For 10 cadmium vacancies in crystals that contain tellurium, the maximum shift of a host atom, outward shift of the neighbours and defect formation energy were calculated with PET-OMAD-S, using UPET 0.3.1. The results are given in the table below.

| crystal | crystal structure | defect | max. shift of a host atom (Å) | mean outward shift of neighbours (Å) | defect formation energy (eV) |
|---|---|---|---|---|---|
| Cd3TeSeS | P3m1 | Cd vacancy (next to 3 S and 1 Se), cell of 23 atoms | 0.276 | -0.09 | 3.08 |
| Cd3Te2Se | Pm | Cd vacancy (site 6 of 6), cell of 23 atoms | 0.269 | -0.19 | 2.61 |
| Cd8Te3Se5 | Cm | Cd vacancy (site 7 of 8), cell of 31 atoms | 0.305 | -0.21 | 2.57 |
| MgCd4Te4Se | Cm | Cd vacancy (site 2 of 4), cell of 29 atoms | 0.380 | -0.24 | 2.50 |
| ZnCd4Te5 | R3m | Cd vacancy (site 4 of 4), cell of 29 atoms | 0.266 | -0.26 | 2.30 |
| Cd5HgTe3S3 | Pm | Cd vacancy (site 2 of 5), cell of 23 atoms | 1.296 | -0.34 | 2.22 |
| CdHg2Te3 | P3m1 | Cd vacancy, cell of 23 atoms | 0.383 | -0.28 | 2.15 |
| Zn4Cd4Te7S | Cm | Cd vacancy (site 3 of 4), cell of 31 atoms | 0.368 | -0.26 | 2.00 |
| Zn3BeCd4Te8 | Pm | Cd vacancy (site 4 of 4), cell of 31 atoms | 0.373 | -0.29 | 1.93 |
| Zn5Cd5Te8S2 | Cm | Cd vacancy (site 4 of 5), cell of 39 atoms | 0.318 | -0.27 | 1.90 |

The largest maximum shift of a host atom in the table belongs to the Cd vacancy in Cd5HgTe3S3, at 1.296 Å, and the smallest to the Cd vacancy in ZnCd4Te5, at 0.266 Å. As a general tendency, the maximum shift of a host atom is smaller where the outward shift of the neighbours is larger. An exception is found in the Cd vacancy in MgCd4Te4Se and the Cd vacancy in Zn5Cd5Te8S2: although the outward shift of the neighbours of the Cd vacancy in MgCd4Te4Se is larger (-0.24 Å against -0.27 Å), its maximum shift of a host atom is larger than that of the Cd vacancy in Zn5Cd5Te8S2 (0.380 Å against 0.318 Å). A further exception is the Cd vacancy in Cd8Te3Se5. Its outward shift of the neighbours of -0.21 Å is larger than the -0.26 Å of the Cd vacancy in ZnCd4Te5, yet its maximum shift of a host atom, 0.305 Å, is larger than that of the Cd vacancy in ZnCd4Te5 (0.266 Å).

The defects are neutral, and their energies refer to atoms exchanged with the pure elements.